This table contains 11 crystals that contain mercury. For each, the Poisson's ratio, elastic constant C12 and shear modulus were calculated with PET-MAD-S 1.6 in UPET 0.3.1.

\begin{tabular}{lrrr}
\hline
crystal & Poisson's ratio & C12 (GPa) & shear modulus (GPa) \\
\hline
HgS (zinc blende) & 0.399 & 50.05 & 11.65 \\
Cd2HgS3 (P3m1) & 0.394 & 49.97 & 13.40 \\
MgZn2Hg3S6 (P3m1) & 0.359 & 48.90 & 18.91 \\
CaHgBi (half-Heusler) & 0.474 & 47.05 & 2.56 \\
TiCu2HgTe4 (I-42m) & 0.387 & 45.88 & 12.65 \\
LuCuHgAs2 (P3m1) & 0.311 & 41.57 & 28.44 \\
SrHg2 (P6/mmm) & 0.299 & 39.48 & 14.97 \\
Cd3HgTe2SeS (P3m1) & 0.384 & 36.79 & 11.05 \\
Li2HgPbTe4 (I-42m) & 0.354 & 26.33 & 8.43 \\
Cs2CdHgCl6 (Fm-3m) & 0.339 & 26.24 & 12.11 \\
CsHgCl3 (cubic perovskite) & 0.308 & 20.84 & 13.87 \\
\hline
\end{tabular}

In most cases, a higher Poisson's ratio goes with a higher elastic constant C12. Cs2CdHgCl6 and SrHg2 depart from this tendency. The Poisson's ratio of Cs2CdHgCl6 is higher (0.339 against 0.299), but its elastic constant C12 is lower (26.24 GPa against 39.48 GPa).

CaHgBi and Cd2HgS3 form another exception. Of the two, CaHgBi has the higher Poisson's ratio, 0.474 against 0.394, but its elastic constant C12 of 47.05 GPa is lower than the 49.97 GPa of Cd2HgS3. The Poisson's ratio ranges from 0.299 for SrHg2 to 0.474 for CaHgBi. A similar Poisson's ratio does not imply a similar elastic constant C12: MgZn2Hg3S6 has 0.359 and 48.90 GPa, Li2HgPbTe4 has 0.354 and 26.33 GPa.